**Calculated elastic constant C12, shear modulus and formation energy for crystals of space group Pm-3m**

The table below lists 8 crystals of space group Pm-3m. For each crystal it gives the elastic constant C12, shear modulus and formation energy. All values were calculated with PBE in VASP 6.6.1.

```
crystal,C12 (GPa),shear modulus (GPa),formation energy (eV/atom)
Sc3GaN4,113.9,139,-1.380
Sc3AlN4,114.8,158,-1.621
Na3TlTe3,10.0,5,-0.513
SrB6,14.2,111,-0.450
BaCd3S4,38.2,22,-0.704
Ti3AlSi,9.1,50,0.120
Sc3AlGe,7.0,38,-0.141
Sc3InN4,115.2,130,-1.307
```

The elastic constant C12 is highest for Sc3InN4. Its value is 115.2 GPa. The elastic constant C12 is lowest for Sc3AlGe. Its value is 7.0 GPa. Now compare the elastic constant C12 with the formation energy. Crystals with a higher elastic constant C12 mostly have a lower formation energy. This is a tendency, not a strict rule. The trend has exceptions, and SrB6 and Na3TlTe3 are one example. SrB6 has a higher elastic constant C12 than Na3TlTe3 (14.2 GPa versus 10.0 GPa). Still, the formation energy of SrB6 is higher (−0.450 eV/atom versus −0.513 eV/atom).